## Calculated change in volume per atom and distance to the site's neighbours of point defects in crystals that contain tellurium

This section reports change in volume per atom and distance to the site's neighbours of 19 point defects in crystals that contain tellurium, computed with PBEsol in Quantum ESPRESSO.

| crystal | crystal structure | defect | change in volume (%) | mean distance to neighbours (Å) |
|---|---|---|---|---|
| ZnHgTeS | P3m1 | Al-doped, cell of 32 atoms | −0.75 | 2.3189 |
| PtTeSe | P2_1/m | 25% P | −4.71 | 2.4169 |
| Cu4Te3Se | P-6m2 | P-doped, cell of 32 atoms | −2.15 | 2.4642 |
| PdTeSe | P3m1 | 25% P | −2.60 | 2.4650 |
| ReTeS | F-43m | 25% As | 0.28 | 2.4838 |
| MgCd2HgTe4 | Cm | 25% Cu | −4.46 | 2.5722 |
| HgTe | wurtzite | As-doped, cell of 36 atoms | −1.46 | 2.5744 |
| CdHgTeS | Cm | 25% Ga, +1.5% biaxial strain in the (11-20) plane | −0.29 | 2.5796 |
| Zn2TeS | R3m | 7.14% Ga | 1.37 | 2.6134 |
| HgCdTe2 | P3m1 | Al-doped, cell of 36 atoms | −0.35 | 2.6553 |
| LaAsTe | Pnma | 12.5% Se | 0.55 | 2.6923 |
| Hg8Te7Se | Pmm2 | 12.5% Al | −0.55 | 2.6961 |
| Cd2TeSe | P-4m2 | 12.5% Sb | 0.86 | 2.7523 |
| Cd4Te3Se | R3m | 25% In | 4.54 | 2.8466 |
| CdHg4Te5 | I-4m2 | 12.5% In | 1.34 | 2.8511 |
| PtTe | NiAs type | Sb-doped, cell of 32 atoms | 2.42 | 2.9636 |
| CdHgTeSe | Pmm2 | 25% Br | 1.45 | 2.9752 |
| NbAu3Te4 | P-43m | Pb-doped, cell of 32 atoms | 6.00 | 3.0149 |
| Hg3Te2Se | I-4m2 | I-doped, cell of 30 atoms | 2.58 | 3.1203 |

The distance to the site's neighbours and the change in volume per atom broadly rise together: a larger distance to the site's neighbours usually comes with a larger change in volume per atom. A counterexample is MgCd2HgTe4 with 25% Cu against Al-doped ZnHgTeS: its distance to the site's neighbours is larger (2.5722 Å against 2.3189 Å), but its change in volume per atom of −4.46 % is smaller than the −0.75 % of Al-doped ZnHgTeS. One more exception is given by Hg8Te7Se with 12.5% Al and ReTeS with 25% As. Although the distance to the site's neighbours of Hg8Te7Se with 12.5% Al is larger (2.6961 Å compared with 2.4838 Å), the change in volume per atom of Hg8Te7Se with 12.5% Al is smaller (−0.55 % compared with 0.28 %). The 4 crystals that contain sulfur have a mean distance to the site's neighbours of 2.4989 Å. For the others the mean is 2.7374 Å.